Fermi velocity and density of states near the Fermi level of crystals that contain zirconium

For 12 crystals that contain zirconium, Fermi velocity and density of states near the Fermi level were calculated with PBEsol, using FLEUR. The results are tabulated below. These calculations start from structures relaxed with r2SCAN. Mean atomic mass follows directly from composition and needs no calculation.

```
crystal          mean atomic mass (u)  mean Fermi velocity (×10⁵ m/s)  DOS within 0.2 eV of the Fermi level (states/eV per atom)
BaZrN2 (R-3m)                   64.14                           2.786                                                      0.169
YZrN2 (R-3m)                    52.04                           8.206                                                      0.239
LaZrN2 (R-3m)                   64.54                           7.155                                                      0.275
ZrTiCN (P4/mmm)                 41.28                           6.118                                                      0.330
ZrSi (Cmmm)                     59.65                           4.345                                                      0.480
ZrTiSiGe (Pmmm)                 59.95                           3.487                                                      0.537
ZrAu2 (I4/mmm)                 161.72                           2.438                                                      0.570
ZrS (rock salt)                 61.64                           7.555                                                      0.678
ZrVN2 (P4/mmm)                  42.55                           4.160                                                      0.815
MgZr3 (I4/mmm)                  74.49                           2.511                                                      0.831
ZrNbFe2 (Amm2)                  73.95                           2.269                                                      1.176
Zr3Ag (I4/mmm)                  95.39                           2.821                                                      1.188
```

As a rule, the Fermi velocity is lower in crystals whose mean atomic mass is higher. ZrS and ZrVN2 break the pattern. Mean atomic mass: 61.64 u for ZrS, 42.55 u for ZrVN2. Fermi velocity: 7.555 ×10⁵ m/s for ZrS, 4.160 ×10⁵ m/s for ZrVN2, so the Fermi velocity of ZrS is higher. Mean Fermi velocity: 5.685 ×10⁵ m/s for the 5 crystals that contain nitrogen, 3.632 ×10⁵ m/s for the rest. Compare BaZrN2 and LaZrN2: mean atomic mass nearly equal at 64.14 u and 64.54 u, Fermi velocity well apart at 2.786 ×10⁵ m/s and 7.155 ×10⁵ m/s. Fermi velocity is highest for YZrN2, at 8.206 ×10⁵ m/s, and lowest for ZrNbFe2, at 2.269 ×10⁵ m/s.